A table of crystals of space group Pmm2 with their longitudinal speed of sound, formation energy and shear modulus

In the table, 13 crystals of space group Pmm2 appear with their longitudinal speed of sound, formation energy and shear modulus. Each value was calculated with MACE-MPA-0 in MACE.

```
crystal	longitudinal speed of sound (km/s)	formation energy (eV/atom)	shear modulus (GPa)
Si2Ge3Sn2C	4.0	0.236	17.04
Fe2CoNi	5.4	0.026	57.34
MnCoNi5Pd	5.8	-0.006	91.24
NiCu2Pt	4.5	-0.064	62.90
MnFe2Ni7Pd2	5.8	-0.081	89.48
Ag5PdSn2	3.2	-0.103	19.60
AlGa2InSb4	3.9	-0.148	23.04
Hg4Te2SeS	2.8	-0.169	13.98
TaNbSiC	4.9	-0.205	47.64
Ti2TaNbCu2Ru2	4.9	-0.222	43.77
CsRb5Au2Ge8	2.5	-0.259	8.85
ZnHgSeS	3.5	-0.448	18.09
Zr3HfC2N2	7.7	-1.376	172.63
```

At one end of the range stood Zr3HfC2N2, with a shear modulus of 172.63 GPa, the highest shear modulus in the table. At the other end stood CsRb5Au2Ge8, with 8.85 GPa. On the whole, the longitudinal speed of sound was higher where the shear modulus was higher. One exception was Ag5PdSn2. Its shear modulus of 19.60 GPa was higher than the 17.04 GPa of Si2Ge3Sn2C, but its longitudinal speed of sound of 3.2 km/s was lower than the 4.0 km/s of Si2Ge3Sn2C.

Calculations of this kind did not show whether all of these crystals can be made, and some of them exist only on paper.